**Computed change in volume per atom, distance to the site's neighbours and substitution energy of selected point defects in crystals that contain indium**

The following table summarises the change in volume per atom, distance to the site's neighbours and substitution energy of 6 point defects in crystals that contain indium, each calculated with SG4 as implemented in VASP 6.6.1.

| crystal | crystal structure | defect | change in volume (%) | mean distance to neighbours (Å) | substitution energy (eV) |
|---|---|---|---|---|---|
| Al6InSb7 | R3m | Ga-doped, cell of 56 atoms | -0.7 | 2.63 | -0.2 |
| GaInCuAgSe4 | I-4 | Zn-doped, cell of 32 atoms | 1.6 | 2.46 | 0.1 |
| InN | wurtzite | Bi-doped, cell of 36 atoms | 1.5 | 2.30 | 1.8 |
| InP | rock salt | Ge-doped, cell of 32 atoms | 0.9 | 2.81 | 0.6 |
| InPt7 | Fm-3m | Ga-doped, cell of 64 atoms | -0.5 | 2.75 | -0.4 |
| In2Ni3Se2 | R-3m | Te-doped, cell of 28 atoms | 1.3 | 2.43 | 0.7 |

The substitution energy is highest for Bi-doped InN (1.8 eV) and lowest for Ga-doped InPt7 (-0.4 eV). In most cases, a higher substitution energy goes together with a smaller distance to the site's neighbours. Ge-doped InP is an exception to this trend: its substitution energy is higher than that of Ga-doped Al6InSb7 (0.6 eV against -0.2 eV), yet its distance to the site's neighbours is larger (2.81 Å against 2.63 Å).